For 14 crystals that contain copper, the maximum zone-centre phonon frequency without LO shift, density and shear modulus were calculated with MACE-MPA-0, using MACE 0.3.16, and are listed in the table.

| crystal | max. phonon at Γ, no LO shift (cm⁻¹) | density (g/cm³) | shear modulus (GPa) |
|---|---|---|---|
| Cu4SiGeO8 (I-4) | 749.16 | 4.8 | 21.8 |
| Fe2CuPtB4 (Pm) | 679.66 | 9.6 | 65.3 |
| YInCu2O4 (C2/m) | 622.77 | 5.4 | 31.8 |
| Ba2LaCu2BiO7 (Pmm2) | 517.85 | 7.0 | 46.1 |
| RbTaCuN2 (P-4m2) | 387.89 | 6.6 | 16.3 |
| LaCuPO (R-3m) | 383.16 | 5.9 | 47.4 |
| Li4Cu4As3P (Amm2) | 307.20 | 4.8 | 22.6 |
| TaCuWMo3 (R3m) | 293.84 | 12.6 | 78.9 |
| YCoCu (Imma) | 230.35 | 7.4 | 33.4 |
| CaCu2GeSe4 (I-4) | 224.22 | 4.6 | 10.1 |
| Cu3AgPt2 (Pm) | 213.38 | 13.3 | 54.9 |
| CuAgIrRu (P3m1) | 196.06 | 13.3 | 64.0 |
| In2CuAg (Pmm2) | 167.62 | 8.2 | 8.3 |
| GaCuTeSe (P4/mmm) | 121.01 | 6.7 | 26.9 |

Taking only the 3 crystals that contain silver, the density averages 11.6 g/cm³. The remaining crystals average 6.9 g/cm³. Crystals with a higher density tend to have a higher shear modulus as well. One exception is In2CuAg. Its density of 8.2 g/cm³ is higher than the 5.4 g/cm³ of YInCu2O4, but its shear modulus, 8.3 GPa, is lower than that of YInCu2O4, 31.8 GPa.